The rows hold 6 crystals that contain arsenic. Their band gaps are calculated values, obtained with PBEsol in Quantum ESPRESSO. The mean atomic masses need no calculation. The formulas fix them.

```
crystal             mean atomic mass (u)  band gap (eV)
Ga4AsP3 (P-43m)                       56            1.1
AlGa3AsP3 (P3m1)                      50            1.0
YAl2Ga2InAs6 (Cm)                     71            0.6
Ga4SbAs3 (P3m1)                       78            0.0
Al2Ga5Sb4As3 (R3m)                    80            0.0
AlPt2Ir2As (P4mm)                    146            0.0
```

Where the band gap is larger, the mean atomic mass is mostly lower. Compare Ga4AsP3 with AlGa3AsP3. The band gap is 1.1 eV for Ga4AsP3 and 1.0 eV for AlGa3AsP3. The mean atomic mass is 56 u and 50 u. So Ga4AsP3 has the larger band gap and yet the higher mean atomic mass.